This table holds calculated values, not measured ones: the density and volume per atom of 17 crystals that contain phosphorus, obtained with PET-OMAD-S+D3(BJ) in UPET. The column for mean atomic mass needs no calculation. It follows from the formula of each crystal.

| crystal | structure | density (g/cm³) | volume per atom (Å³) | mean atomic mass (u) |
|---|---|---|---|---|
| In6SbAsP4 | Cm | 5.296 | 26.38 | 84.1 |
| Ga2InAs2P | P3m1 | 5.263 | 22.88 | 72.5 |
| Ca3Ag3AsP2 | P-62m | 5.738 | 18.67 | 64.5 |
| Ga4As2PN | Aem2 | 5.441 | 18.07 | 59.2 |
| AlGa3SbP3 | P3m1 | 4.366 | 21.43 | 56.4 |
| AlInP2 | Pmc2_1 | 3.816 | 22.16 | 50.9 |
| GaP | wurtzite | 4.278 | 19.54 | 50.3 |
| AlGa5P6 | Cm | 3.960 | 19.62 | 46.8 |
| Al2InP3 | P3m1 | 3.377 | 21.45 | 43.6 |
| Al2GaP3 | P3m1 | 3.023 | 19.83 | 36.1 |
| Al4AsP3 | Pm | 2.793 | 20.49 | 34.5 |
| Ga2B3P5 | Imm2 | 3.837 | 14.14 | 32.7 |
| Mg6P3BrCl2 | R32 | 2.436 | 22.13 | 32.5 |
| Al2PN | P3m1 | 2.820 | 14.57 | 24.7 |
| B6P5N | Cm | 3.149 | 10.27 | 19.5 |
| B2PN | Cmm2 | 2.262 | 12.22 | 16.7 |
| B4PN3 | R-3m | 2.280 | 10.58 | 14.5 |

Of all the crystals here, In6SbAsP4 has the largest volume per atom (26.38 Å³), while B6P5N has the smallest (10.27 Å³). As a tendency, the mean atomic mass and the volume per atom rise together in this table. Compare Ga4As2PN with Mg6P3BrCl2. Although Ga4As2PN has the higher mean atomic mass, 59.2 u against 32.5 u, its volume per atom of 18.07 Å³ is smaller than that of Mg6P3BrCl2, 22.13 Å³. A further exception is Ca3Ag3AsP2. Its mean atomic mass is higher than that of Al2InP3 (64.5 u against 43.6 u), yet its volume per atom is smaller (18.67 Å³ against 21.45 Å³). Of the crystals in the table, 4 contain boron. Their mean volume per atom is 11.80 Å³, while the others average 20.56 Å³.